The values in the table below are the Debye temperature and mean nearest-neighbour distance of 18 crystals that contain oxygen, calculated with SevenNet-0 using SevenNet.

| crystal | elastic Debye temperature (K) | mean nearest-neighbour distance (Å) |
|---|---|---|
| Mg4ZnO5 (R-3m) | 684.87 | 2.1295 |
| Sc2ZnO4 (spinel) | 551.98 | 2.0766 |
| Sr2TiNbO6 (Fm-3m) | 541.24 | 2.1629 |
| Ge2N2O (Cmc2_1) | 469.93 | 1.8037 |
| Sr2NbRuO6 (P4/mmm) | 461.26 | 2.1523 |
| Li2NbBiO6 (R-3) | 458.52 | 2.0093 |
| Sr3ZrRuO7 (I4mm) | 450.19 | 2.1663 |
| NbInO4 (P2/c) | 422.89 | 1.9815 |
| Ba2Nb3PbO9 (P4/mmm) | 418.25 | 2.2304 |
| MgZnSn4O10 (Amm2) | 413.93 | 2.0432 |
| HfCd2SnO6 (R3) | 413.60 | 2.1085 |
| SnSiO4 (F-43m) | 361.74 | 1.6699 |
| BaTiSO2 (Pm) | 313.61 | 2.1582 |
| ScTiBi2O6 (R3) | 309.56 | 2.0904 |
| ScRuBi2O6 (R3) | 292.25 | 2.1260 |
| CdCuW2O8 (P2) | 288.13 | 1.9188 |
| La3YTe4O4 (C2) | 249.54 | 2.5636 |
| Ca8Bi3SbO2 (Amm2) | 229.86 | 2.7200 |

In this set of crystals, knowing the Debye temperature tells you little about the mean nearest-neighbour distance. Of all the crystals in the table, Ca8Bi3SbO2 has the largest mean nearest-neighbour distance, at 2.7200 Å, while SnSiO4 has the smallest, at 1.6699 Å.